For 13 crystals that contain oxygen, the table lists density and band gap. These are calculated values, obtained with AM05 in SIESTA.

```
crystal	density (g/cm³)	band gap (eV)
TiSiO4 (I-4m2)	3.830	2.12
Mg2SiGeO6 (R3)	4.346	3.17
SiO2 (rutile)	4.208	5.20
Zr3HfO8 (P-4m2)	7.240	4.04
Sr2AgO4 (I4/mmm)	5.627	0.00
V3SnO8 (Immm)	5.324	0.00
BaSrO2 (P-6m2)	5.755	2.65
LaNbSn2O6 (C2/m)	6.018	1.63
Hf2In2O7 (C2/m)	6.952	2.63
NaZr2BiO6 (Fm-3m)	6.091	0.77
MgIn2O4 (spinel)	5.726	1.82
TiSnO4 (I-4m2)	4.908	2.32
Mg3Zn5O8 (Pm)	4.573	1.43
```

Of all the crystals here, Zr3HfO8 has the highest density (7.240 g/cm³) and TiSiO4 the lowest (3.830 g/cm³). I can't see any clear relation between density and band gap in this table. If you take the 3 crystals that contain silicon, their mean density comes to 4.128 g/cm³, against 5.821 g/cm³ for the remainder.